**Computed density and lattice parameter a, crystals of space group Pm-3n**

The density and lattice parameter a shown here were calculated for 13 crystals of space group Pm-3n with the unnamed code at the r2SCAN+SOC level. Mean atomic masses are taken from the formulas, not from the calculations.

| crystal | density (g/cm³) | mean atomic mass (u) | a (Å) |
|---|---|---|---|
| Cr3Rh | 8.9 | 64.7 | 4.5930 |
| V3Au | 10.3 | 87.4 | 4.8347 |
| GaRe3 | 17.9 | 157.1 | 4.8884 |
| GaMo3 | 9.9 | 89.4 | 4.9396 |
| Nb3Rh | 9.3 | 95.4 | 5.1479 |
| Ta3Au | 17.4 | 185.0 | 5.2037 |
| Nb3Au | 11.2 | 118.9 | 5.2125 |
| Ga3Au | 9.5 | 101.5 | 5.2220 |
| Ta | 16.3 | 180.9 | 5.2864 |
| Nb3In | 8.7 | 98.4 | 5.3087 |
| Zr3Au | 9.4 | 117.7 | 5.5029 |
| In3Au | 9.6 | 135.4 | 5.7291 |
| Tl3Au | 12.7 | 202.5 | 5.9547 |

The density ranges from 8.7 g/cm³ for Nb3In to 17.9 g/cm³ for GaRe3. A higher mean atomic mass tends to come with a higher density. Zr3Au and V3Au go against this. Zr3Au has the higher mean atomic mass (117.7 u against 87.4 u), yet its density, 9.4 g/cm³, is lower than that of V3Au, 10.3 g/cm³. Although the atoms of Zr3Au are heavier than those of V3Au, Zr3Au is less dense. The reason is its larger volume per atom, 20.83 Å³ compared with 14.13 Å³. Density is mean atomic mass divided by volume per atom, so the extra volume outweighs the extra mass.